Calculated lattice parameter b, lattice parameter c and formation energy for crystals of space group P2/m that contain carbon

This table contains 8 crystals of space group P2/m that contain carbon with their lattice parameter b, lattice parameter c and formation energy, calculated with LDA in SIESTA. Mean atomic mass is derived from the formula, not from the calculations.

```
crystal,b (Å),c (Å),formation energy (eV/atom),mean atomic mass (u)
ZrNbC,3.2254,5.45,-0.590,65.4
NbCrC,2.9617,5.07,-0.301,52.3
ZrTaC2,3.1934,7.82,-0.883,74.0
NbVC,3.0169,5.09,-0.521,52.0
TaVC2,3.0206,7.41,-0.617,64.0
TiTaC2,3.0762,7.53,-0.921,63.2
HfTaC2,3.1703,7.76,-0.941,95.9
TaNbC,3.0844,5.34,-0.606,95.3
```

Of all entries, ZrNbC has the largest lattice parameter b, at 3.2254 Å, and NbCrC the smallest, at 2.9617 Å. Lattice parameter b and mean atomic mass tend to rise together across the table. ZrNbC and HfTaC2 do not follow this tendency. The lattice parameter b of ZrNbC is larger (3.2254 Å vs. 3.1703 Å), yet its mean atomic mass is lower than that of HfTaC2 (65.4 u vs. 95.9 u). Lattice parameter b neither rises nor falls consistently down the group in the series TiTaC2 3.0762 Å, ZrTaC2 3.1934 Å, HfTaC2 3.1703 Å.